**Calculated density of states near the Fermi level, defect formation energy, outward shift of the neighbours and maximum shift of a host atom of point defects in crystals that contain ruthenium**

The table below lists the density of states near the Fermi level, defect formation energy, outward shift of the neighbours and maximum shift of a host atom of 9 point defects in crystals that contain ruthenium, all calculated with PBE in Quantum ESPRESSO 7.5.

```
crystal    crystal structure                                      defect  DOS within 0.4 eV of the Fermi level (states/eV per atom)  defect formation energy (eV)  mean outward shift of neighbours (Å)  max. shift of a host atom (Å)
LiRuSn4               I4/mcm         Li-on-Ru antisite, cell of 24 atoms                                                      0.354                           0.7                                  0.06                          0.082
Ru                       fcc                Ru vacancy, cell of 26 atoms                                                      1.121                           2.5                                  0.03                          0.031
RhRu                    R-3m                Rh vacancy, cell of 31 atoms                                                      1.220                           2.5                                 -0.02                          0.030
RuO2                P4_2/mnm                Ru vacancy, cell of 23 atoms                                                      0.563                           2.6                                  0.19                          0.235
Ru6WMo                 P-6m2  Ru vacancy (site 1 of 2), cell of 23 atoms                                                      1.016                           2.8                                 -0.01                          0.045
Sr2TiRuO6             P4/mmm  O vacancy (next to 2 Ti), cell of 29 atoms                                                      0.325                           3.5                                  0.09                          0.331
AlRu               CsCl type         Ru-on-Al antisite, cell of 32 atoms                                                      0.840                           3.7                                  0.00                          0.017
ZrRu               CsCl type         Ru-on-Zr antisite, cell of 32 atoms                                                      0.511                           4.0                                  0.03                          0.118
TiRu               CsCl type         Ru-on-Ti antisite, cell of 32 atoms                                                      0.460                           4.2                                  0.04                          0.064
```

On the whole, the outward shift of the neighbours rises with the maximum shift of a host atom. The Ru-on-Zr antisite in ZrRu and the Ru-on-Ti antisite in TiRu run against this pattern. The Ru-on-Zr antisite in ZrRu has the larger maximum shift of a host atom (0.118 Å vs. 0.064 Å), and still its outward shift of the neighbours, 0.03 Å, is smaller than the 0.04 Å found for the Ru-on-Ti antisite in TiRu. The maximum shift of a host atom ranges from 0.017 Å for the Ru-on-Al antisite in AlRu to 0.331 Å for the O vacancy in Sr2TiRuO6. The energies below are for neutral defects, where atoms are exchanged with the pure elements.